The volume per atom and Debye temperature of crystals that contain gallium

Here we compare 6 crystals that contain gallium. For each, the table gives the volume per atom and Debye temperature. These were calculated with PBEsol, using the unnamed plane-wave code.

```
crystal	structure	volume per atom (Å³)	elastic Debye temperature (K)
Al2Ga3InSb6	Cm	29.706	247.7
AlGaIn2As4	Cm	25.297	285.9
GaAgSe2	I-42d	24.289	207.8
Al2Ga3InAs2N4	P1	14.720	472.3
VGa3O7	R3m	11.930	487.4
ScGa3O6	R-3	10.703	593.5
```

Crystals with a larger volume per atom mostly have a lower Debye temperature. This is a tendency, not a strict rule. An exception appears with Al2Ga3InSb6 and GaAgSe2. Of the two, Al2Ga3InSb6 has the larger volume per atom: 29.706 Å³ versus 24.289 Å³. Its Debye temperature, however, is higher: 247.7 K versus 207.8 K. The highest Debye temperature in the table is that of ScGa3O6. The lowest is that of GaAgSe2.